The band gap, minimum optical phonon frequency and volume per atom given here for 13 crystals of space group I-42d are calculated values (r2SCAN, the unnamed code).

| crystal | band gap (eV) | min. optical phonon at Γ (cm⁻¹) | volume per atom (Å³) |
|---|---|---|---|
| MgSiP2 | 1.617 | 132.53 | 20.858 |
| ZnBeS2 | 3.562 | 117.29 | 16.798 |
| CuPN2 | 2.130 | 115.85 | 9.565 |
| CuBS2 | 1.952 | 103.84 | 14.058 |
| Mg2SeS | 3.635 | 96.58 | 24.420 |
| GaAlAs2 | 1.796 | 91.07 | 22.827 |
| GaCuS2 | 1.251 | 83.68 | 18.588 |
| GeSe2 | 1.988 | 57.59 | 28.197 |
| CdPbP2 | 0.000 | 50.07 | 27.070 |
| AgGaS2 | 1.568 | 34.44 | 21.518 |
| MgHgSe2 | 1.214 | 27.99 | 27.823 |
| MgGeBi2 | 0.000 | 26.93 | 34.397 |
| AlAuTe2 | 0.729 | 19.21 | 30.015 |

Of the crystals in the table, MgGeBi2 has the largest volume per atom (34.397 Å³) and CuPN2 the smallest volume per atom (9.565 Å³). Crystals with a larger volume per atom tend to have a lower minimum optical phonon frequency, although not without exception.

Compared with CuBS2, MgSiP2 has a larger volume per atom (20.858 Å³ against 14.058 Å³) and nevertheless a higher minimum optical phonon frequency (132.53 cm⁻¹ against 103.84 cm⁻¹). The mean volume per atom is 14.070 Å³ over the 3 entries that contain copper and 25.392 Å³ over all other entries.